## Comparing static permittivity, formation energy and band gap across crystals of three elements

Here we look at 9 crystals of three elements. Their static permittivity, formation energy and band gap were calculated with PBEsol, using VASP 6.6.1, and are given in the table.

| crystal | structure | static relative permittivity | formation energy (eV/atom) | band gap (eV) |
|---|---|---|---|---|
| Mg2SnO4 | spinel | 10 | -2.3516 | 1.982 |
| LiPO3 | R-3c | 7 | -2.1070 | 3.669 |
| K4HF3 | Pm-3m | 7 | -2.0949 | 4.083 |
| CaPbO2 | P-6m2 | 35 | -1.9234 | 1.428 |
| Hf2SN2 | P6_3/mmc | 20 | -1.9194 | 0.804 |
| KAlTe2 | I4/mcm | 10 | -0.7573 | 1.615 |
| CaLiN | Pnma | 13 | -0.7423 | 1.488 |
| GaAlP2 | Pmn2_1 | 12 | -0.4812 | 1.429 |
| Be5CdTe6 | P31m | 9 | -0.3284 | 1.917 |

Crystals with a higher static permittivity mostly have a smaller band gap. One case that goes against this is Mg2SnO4 compared with Be5CdTe6. With a static permittivity of 10 against 9, Mg2SnO4 has the higher static permittivity, but its band gap of 1.982 eV is larger than the 1.917 eV of Be5CdTe6.